Listed here are the formation energy, lattice parameter a, band gap and density of 13 crystals of space group I4_1/a, as obtained from PBEsol calculations run in VASP.

| crystal | formation energy (eV/atom) | a (Å) | band gap (eV) | density (g/cm³) |
|---|---|---|---|---|
| WAsSe4 | 0.052 | 6.49 | 0.0 | 7.4 |
| ZrHfSe4 | −1.077 | 6.47 | 0.5 | 7.0 |
| CaWSe4 | −0.621 | 6.40 | 0.3 | 5.6 |
| CaMoSe4 | −0.643 | 6.37 | 0.0 | 4.7 |
| HfGeSe4 | −0.635 | 6.23 | 0.0 | 7.1 |
| In4Ag | 0.001 | 6.17 | 0.0 | 7.8 |
| CaMn2O4 | −2.110 | 5.82 | 0.6 | 4.4 |
| WBiO4 | −1.683 | 5.33 | 0.0 | 9.3 |
| Li4PH | −0.532 | 5.27 | 1.1 | 1.2 |
| AgTcO4 | −1.165 | 5.26 | 1.4 | 5.7 |
| WSbO4 | −1.602 | 5.23 | 0.0 | 8.1 |
| ZrSnO4 | −2.604 | 5.08 | 3.2 | 6.7 |
| TiSnO4 | −2.340 | 4.91 | 2.1 | 6.0 |

The formation energy ranges from −2.604 eV/atom for ZrSnO4 to 0.052 eV/atom for WAsSe4. Crystals with a higher formation energy mostly have a larger lattice parameter a as well. Compare In4Ag with ZrHfSe4. The formation energy of In4Ag is higher (0.001 eV/atom against −1.077 eV/atom), while its lattice parameter a is smaller (6.17 Å against 6.47 Å), contrary to the tendency. Likewise, Li4PH does not follow the tendency when set beside CaMoSe4. Although Li4PH has a higher formation energy than CaMoSe4 (−0.532 eV/atom and −0.643 eV/atom), its lattice parameter a is smaller, at 5.27 Å against 6.37 Å for CaMoSe4. Averaged over the 6 crystals that contain oxygen, the formation energy is −1.917 eV/atom. The remaining crystals give a mean of −0.494 eV/atom.